The table below lists the elastic constant C33 and minimum optical phonon frequency of 11 crystals that contain palladium, as I calculated them with PET-OMat-S in UPET.

| crystal | structure | C33 (GPa) | min. optical phonon at Γ (cm⁻¹) |
|---|---|---|---|
| In3Au2Pd | R3m | 69.28 | 22.8 |
| Fe2Co3Pd3 | P-4m2 | 191.21 | 103.5 |
| PdPt2Mo3Si3 | P3m1 | 198.60 | 26.9 |
| PdPtSi | half-Heusler | 208.52 | 169.7 |
| Co3Pd3Sb2 | P4mm | 211.05 | 74.3 |
| AgPdPt4Sn2 | R3m | 219.85 | 27.4 |
| MnFeNi3Pd3 | P-4m2 | 221.00 | 108.0 |
| FeNi4Pd2Pt | P4mm | 224.85 | 103.2 |
| PdWSi | I4mm | 265.76 | 96.0 |
| PdPtW6 | P4/mmm | 314.14 | 98.4 |
| Co6Pd | P-3m1 | 319.39 | 31.9 |

In these data the elastic constant C33 shows no clear dependence on the minimum optical phonon frequency. In this table the highest minimum optical phonon frequency belongs to PdPtSi, with 169.7 cm⁻¹, and the lowest minimum optical phonon frequency to In3Au2Pd, with 22.8 cm⁻¹.